# Crystals of space group P4/mbm compared by lattice parameter c and shear modulus

Calculations with PBEsol in the unnamed plane-wave code provide the lattice parameter c and shear modulus of the 6 crystals of space group P4/mbm shown in the table below.

| crystal | c (Å) | shear modulus (GPa) |
|---|---|---|
| Th3Pb2 | 4.250 | 39 |
| Ti2RuSi2 | 3.779 | 107 |
| Zr2TaSi2 | 3.697 | 115 |
| Hf2TaSi2 | 3.659 | 119 |
| LuB2C2 | 3.371 | 131 |
| Ti2TaSi2 | 3.365 | 121 |

In general, the shear modulus decreases as the lattice parameter c increases, although the correspondence is not strict. One departure concerns LuB2C2 and Ti2TaSi2. With a lattice parameter c of 3.371 Å, LuB2C2 exceeds Ti2TaSi2 (3.365 Å), while its shear modulus, at 131 GPa, is higher than that of Ti2TaSi2, at 121 GPa. The shear modulus is highest for LuB2C2, at 131 GPa, and lowest for Th3Pb2, at 39 GPa. In the series Ti2TaSi2 121 GPa, Zr2TaSi2 115 GPa, Hf2TaSi2 119 GPa, a single element is replaced by the next one down its group, but the shear modulus neither rises nor falls consistently.